## Computed bulk modulus and Young's modulus for crystals of space group C2/m

Calculations with PET-OMat-S, carried out in UPET, provide the bulk modulus and Young's modulus of the 16 crystals of space group C2/m listed below. Unlike the other columns, the mean atomic mass derives from the chemical formula alone.

```
crystal     mean atomic mass (u)  bulk modulus (GPa)  Young's modulus (GPa)
Pb6SeS5                   123.54                  49                   64.7
Zn5Ni4Pt                   75.68                 152                  153.5
ZrHf2TiN4                  69.01                 242                  348.0
Fe6Co4NiPt                 68.71                 170                  147.1
Zr2HfCN2                   66.83                 233                  367.3
CoNi6                      58.73                 200                  249.8
Fe7Ni                      56.20                 142                  191.0
KLaAl8                     39.39                  56                   69.3
TiAl6Mo                    38.21                 121                  213.8
Ti5SnN6                    36.84                 235                  277.9
FeNi2B3                    34.28                 265                  316.0
Na2CoRuO4                  33.75                  94                  109.0
Sc5GaN6                    31.55                 192                  310.0
VCrB2                      31.14                 266                  517.2
Li6ZnGa2                   27.39                  26                   24.8
CrMoB8                     23.44                 256                  529.4
```

The bulk modulus ranges from 26 GPa for Li6ZnGa2 to 266 GPa for VCrB2. The data indicate that Young's modulus and bulk modulus tend to increase together. A higher Young's modulus is mostly accompanied by a higher bulk modulus. The tendency is not followed by TiAl6Mo and Fe6Co4NiPt. Here TiAl6Mo has the higher Young's modulus, 213.8 GPa compared with 147.1 GPa, while its bulk modulus of 121 GPa is lower than the value of 170 GPa for Fe6Co4NiPt. A second exception is given by Zr2HfCN2 and FeNi2B3. Of the two, the higher Young's modulus belongs to Zr2HfCN2 (367.3 GPa, against 316.0 GPa for FeNi2B3), while its bulk modulus of 233 GPa is nonetheless lower than the 265 GPa of FeNi2B3. Averaged over the 3 crystals that contain boron, the bulk modulus is 262 GPa. For the others, the average is 147 GPa.